### Calculated elastic constant C44, elastic constant C13, Debye temperature and elastic constant C12 for crystals of space group I-42d

This entry holds the elastic constant C44, elastic constant C13, Debye temperature and elastic constant C12 of 18 crystals of space group I-42d, as calculated with PET-MAD-S 1.6 in UPET 0.3.1.

| crystal | C44 (GPa) | C13 (GPa) | elastic Debye temperature (K) | C12 (GPa) |
|---|---|---|---|---|
| NaAlTe2 | 13 | 22.0 | 150.8 | 21.19 |
| CaLa2Se4 | 26 | 30.0 | 253.4 | 24.47 |
| ZnSnSb2 | 32 | 34.3 | 217.4 | 32.77 |
| TlCuTe2 | 27 | 38.7 | 171.6 | 38.46 |
| CdSnAs2 | 31 | 44.9 | 216.7 | 45.45 |
| BeGeAs2 | 64 | 45.2 | 395.1 | 45.31 |
| ScCuTe2 | 12 | 45.2 | 130.7 | 43.32 |
| CdGeAs2 | 39 | 48.3 | 262.8 | 49.65 |
| InAgS2 | 13 | 50.1 | 170.8 | 51.82 |
| BeSnP2 | 63 | 51.5 | 427.2 | 49.78 |
| ScAgS2 | 10 | 53.5 | 165.0 | 51.61 |
| YCuS2 | 10 | 63.0 | 170.2 | 62.94 |
| CuSiP2 | 32 | 75.8 | 346.8 | 92.47 |
| Hf2SiN4 | 126 | 115.4 | 490.1 | 159.26 |
| CuSbN2 | 60 | 121.4 | 361.8 | 114.43 |
| SiSnC2 | 181 | 122.1 | 687.7 | 114.03 |
| Ge2SnN4 | 129 | 141.4 | 527.9 | 138.65 |
| AgPN2 | 92 | 143.8 | 529.0 | 118.65 |

SiSnC2 has the highest Debye temperature here, at 687.7 K, and ScCuTe2 the lowest, at 130.7 K. Crystals with a higher elastic constant C44 tend to have a higher Debye temperature as well, though not in every case. NaAlTe2 and YCuS2 go against this tendency. NaAlTe2 has the higher elastic constant C44 (13 GPa against 10 GPa), yet its Debye temperature is lower (150.8 K against 170.2 K). A further exception is CdSnAs2 compared with CaLa2Se4. Although CdSnAs2 has a higher elastic constant C44 (31 GPa versus 26 GPa), its Debye temperature of 216.7 K is lower than the 253.4 K found for CaLa2Se4. Averaged over the 3 crystals that contain silicon, the Debye temperature is 508.2 K. For the rest it is 276.7 K.